Crystals that contain zirconium: density of states near the Fermi level, maximum zone-centre phonon frequency without LO shift and volume per atom

Using VASP and PBEsol, the density of states near the Fermi level, maximum zone-centre phonon frequency without LO shift and volume per atom were calculated for 8 crystals that contain zirconium, as listed in the table below. Unlike the other columns, the mean atomic mass is not computed but simply read off from the formula.

| crystal | structure | DOS within 0.2 eV of the Fermi level (states/eV per atom) | max. phonon at Γ, no LO shift (cm⁻¹) | mean atomic mass (u) | volume per atom (Å³) |
|---|---|---|---|---|---|
| ZrTi2CN2 | I4/mmm | 0.380 | 648 | 37.8 | 10.54 |
| ZrHfN2 | R3m | 0.339 | 539 | 74.4 | 14.65 |
| ZrN | zinc blende | 0.354 | 496 | 52.6 | 14.95 |
| ZrNiSi4 | R-3m | 0.273 | 418 | 43.7 | 15.43 |
| ZrCu | CsCl type | 1.360 | 160 | 77.4 | 16.79 |
| ZrTaAl2 | P4/mmm | 0.558 | 312 | 81.5 | 17.48 |
| ZrHfGe2 | P4/mmm | 0.247 | 255 | 103.7 | 19.57 |
| ZrPb | CsCl type | 1.425 | 148 | 149.2 | 23.05 |

As a rule, the maximum zone-centre phonon frequency without LO shift goes down as the volume per atom goes up, though not in every case. ZrTaAl2 does not fit this tendency. Its volume per atom is larger than that of ZrCu (17.48 Å³ against 16.79 Å³), yet its maximum zone-centre phonon frequency without LO shift is higher (312 cm⁻¹ against 160 cm⁻¹). For the 3 crystals that contain nitrogen, the mean volume per atom is 13.38 Å³, while the other crystals average 18.46 Å³. The largest volume per atom belongs to ZrPb, and the smallest to ZrTi2CN2.